# Crystals of three elements: shear modulus and Debye temperature

Calculations with MEAM in LAMMPS provided the shear modulus and Debye temperature of the 14 crystals of three elements in the table.

```
crystal            shear modulus (GPa)  elastic Debye temperature (K)
Fe3CoNi8 (C2/m)                  93.05                          488.6
Fe2CoNi5 (Pmmm)                  91.93                          485.8
FeCo8Ni3 (P-31m)                 86.08                          468.4
Fe2Co7Ni (P3m1)                  83.04                          461.8
FeCo2Ni (P3m1)                   80.85                          456.8
FeCo2Ni (Pmm2)                   80.78                          457.1
MnFeNi6 (Pmm2)                   74.57                          439.8
MnFe2Co (Imma)                   70.79                          436.9
Fe2CoNi2 (I4mm)                  70.34                          430.1
Fe2CoNi (P-6m2)                  70.11                          430.6
Mn2FeNi5 (Pmmm)                  68.63                          424.9
Fe3CoNi2 (P4/mmm)                66.01                          418.4
MnFe2Co2 (Fmm2)                  63.32                          411.8
MnFeCo2 (Imm2)                   52.36                          374.6
```

- In general, the shear modulus is higher where the Debye temperature is higher.
- An exception is FeCo2Ni (Pmm2): its Debye temperature is higher than that of FeCo2Ni (P3m1) (457.1 K against 456.8 K), yet its shear modulus is lower (80.78 GPa against 80.85 GPa).
- For the 11 crystals that contain nickel, the mean Debye temperature is 451.1 K. For the remaining crystals it is 407.8 K.